**Density of states near the Fermi level, maximum atomic spin moment and substitution energy across manganese-doped crystals, computed values**

For 17 manganese-doped crystals we computed the density of states near the Fermi level, maximum atomic spin moment and substitution energy with PBEsol in GPAW, and the results are collected in the table.

```json
[
  {"crystal": "Cu3AsSe4", "crystal structure": "I-42m", "defect": "Mn-doped, cell of 32 atoms", "DOS within 0.4 eV of the Fermi level (states/eV per atom)": 0.4, "max. spin moment of an atom (μB)": 3.33, "substitution energy (eV)": 0.1},
  {"crystal": "Al5Cu", "crystal structure": "P-3m1", "defect": "Mn-doped, cell of 24 atoms", "DOS within 0.4 eV of the Fermi level (states/eV per atom)": 0.4, "max. spin moment of an atom (μB)": 2.23, "substitution energy (eV)": 0.1},
  {"crystal": "TlNi2S2", "crystal structure": "I4/mmm", "defect": "Mn-doped, cell of 25 atoms", "DOS within 0.4 eV of the Fermi level (states/eV per atom)": 0.9, "max. spin moment of an atom (μB)": 1.72, "substitution energy (eV)": -0.5},
  {"crystal": "Ti2NbMoSi4", "crystal structure": "Pmm2", "defect": "Mn-doped, cell of 32 atoms", "DOS within 0.4 eV of the Fermi level (states/eV per atom)": 0.6, "max. spin moment of an atom (μB)": 1.75, "substitution energy (eV)": 0.9},
  {"crystal": "TiTa2C3", "crystal structure": "I4/mmm", "defect": "Mn-doped, cell of 30 atoms", "DOS within 0.4 eV of the Fermi level (states/eV per atom)": 0.3, "max. spin moment of an atom (μB)": 1.87, "substitution energy (eV)": 3.2},
  {"crystal": "Mg6GaCu", "crystal structure": "Amm2", "defect": "Mn-doped, cell of 32 atoms", "DOS within 0.4 eV of the Fermi level (states/eV per atom)": 0.4, "max. spin moment of an atom (μB)": 3.29, "substitution energy (eV)": 0.8},
  {"crystal": "TiNbH4", "crystal structure": "R-3m", "defect": "Mn-doped, cell of 24 atoms", "DOS within 0.4 eV of the Fermi level (states/eV per atom)": 0.3, "max. spin moment of an atom (μB)": 1.28, "substitution energy (eV)": 1.7},
  {"crystal": "Ge2Sn", "crystal structure": "P3m1", "defect": "Mn-doped, cell of 24 atoms", "DOS within 0.4 eV of the Fermi level (states/eV per atom)": 0.2, "max. spin moment of an atom (μB)": 3.21, "substitution energy (eV)": 1.6},
  {"crystal": "Fe3O4", "crystal structure": "Fd-3m", "defect": "Mn-doped, cell of 28 atoms", "DOS within 0.4 eV of the Fermi level (states/eV per atom)": 0.8, "max. spin moment of an atom (μB)": 3.94, "substitution energy (eV)": -0.6},
  {"crystal": "TiMo", "crystal structure": "CsCl type", "defect": "Mn-doped, cell of 32 atoms", "DOS within 0.4 eV of the Fermi level (states/eV per atom)": 1.4, "max. spin moment of an atom (μB)": 1.06, "substitution energy (eV)": -0.2},
  {"crystal": "Al7Co", "crystal structure": "P-1", "defect": "Mn-doped, cell of 32 atoms", "DOS within 0.4 eV of the Fermi level (states/eV per atom)": 0.5, "max. spin moment of an atom (μB)": 2.30, "substitution energy (eV)": 0.4},
  {"crystal": "MoSiGe", "crystal structure": "I4mm", "defect": "Mn-doped, cell of 27 atoms", "DOS within 0.4 eV of the Fermi level (states/eV per atom)": 0.2, "max. spin moment of an atom (μB)": 0.56, "substitution energy (eV)": 1.0},
  {"crystal": "Al", "crystal structure": "hcp", "defect": "Mn-doped, cell of 48 atoms", "DOS within 0.4 eV of the Fermi level (states/eV per atom)": 0.4, "max. spin moment of an atom (μB)": 2.44, "substitution energy (eV)": -0.1},
  {"crystal": "Fe9Co7", "crystal structure": "Pm-3m", "defect": "Mn-doped, cell of 32 atoms", "DOS within 0.4 eV of the Fermi level (states/eV per atom)": 0.7, "max. spin moment of an atom (μB)": 2.71, "substitution energy (eV)": 0.5},
  {"crystal": "Fe", "crystal structure": "bcc", "defect": "Mn-doped, cell of 32 atoms", "DOS within 0.4 eV of the Fermi level (states/eV per atom)": 0.9, "max. spin moment of an atom (μB)": 2.27, "substitution energy (eV)": 0.2},
  {"crystal": "W3MoSi8", "crystal structure": "P2/m", "defect": "Mn-doped, cell of 24 atoms", "DOS within 0.4 eV of the Fermi level (states/eV per atom)": 0.2, "max. spin moment of an atom (μB)": 0.64, "substitution energy (eV)": 0.5},
  {"crystal": "ZrNbC2", "crystal structure": "R-3m", "defect": "Mn-doped, cell of 28 atoms", "DOS within 0.4 eV of the Fermi level (states/eV per atom)": 0.3, "max. spin moment of an atom (μB)": 2.23, "substitution energy (eV)": 2.9}
]
```

There is a tendency in the table: a higher density of states near the Fermi level mostly comes with a lower substitution energy. Compare Mn-doped Fe9Co7 with Mn-doped Al. Although Mn-doped Fe9Co7 has a higher density of states near the Fermi level (0.7 states/eV per atom versus 0.4 states/eV per atom), its substitution energy is higher (0.5 eV versus -0.1 eV). If we split the table into the 3 crystals that contain niobium and the rest, the mean substitution energy comes out at 1.8 eV and 0.5 eV respectively. In the substitution energy column the two ends are Mn-doped TiTa2C3 and Mn-doped Fe3O4: Mn-doped TiTa2C3 has the highest substitution energy with 3.2 eV, and Mn-doped Fe3O4 the lowest substitution energy with -0.6 eV. We treat the defects as neutral, and the defect energies assume that atoms are exchanged with the pure elements.